## Computed minimum direct gap and electron affinity for films that contain nitrogen

For 9 films that contain nitrogen, we calculated the minimum direct gap and electron affinity with MS2, using VASP, and the results are collected in the table below. The calculations start from structures that had already been relaxed with PBE.

<table>
<tr><th>crystal</th><th>crystal structure</th><th>film</th><th>minimum direct gap (eV)</th><th>electron affinity (eV)</th></tr>
<tr><td>Si3N4(0001)</td><td>P6_3/m</td><td>7.3 Å</td><td>2.2</td><td>3.70</td></tr>
<tr><td>AlN(10-10)</td><td>wurtzite</td><td>13.6 Å</td><td>3.0</td><td>2.81</td></tr>
<tr><td>BN(110)</td><td>–</td><td>9 Å, B at the surface</td><td>3.1</td><td>4.06</td></tr>
<tr><td>Sc2AlN3(10-10)</td><td>P-3m1</td><td>13.4 Å</td><td>1.1</td><td>2.94</td></tr>
<tr><td>Si2N2O(010)</td><td>Cmc2_1</td><td>11.1 Å</td><td>3.5</td><td>3.28</td></tr>
<tr><td>Si2GeN4(010)</td><td>P2_1/m</td><td>7.5 Å</td><td>1.1</td><td>4.84</td></tr>
<tr><td>Al2B5N7(110)</td><td>–</td><td>9 Å, Al at the surface</td><td>0.4</td><td>2.52</td></tr>
<tr><td>InN(10-10)</td><td>wurtzite</td><td>12.4 Å</td><td>0.2</td><td>4.96</td></tr>
<tr><td>Ge2N2O(010)</td><td>Cmc2_1</td><td>11.7 Å</td><td>2.0</td><td>4.83</td></tr>
</table>

The data give no clear sign that the electron affinity depends on the minimum direct gap in this set. The 3 crystals that contain aluminium have a mean electron affinity of 2.76 eV, while the others average 4.28 eV.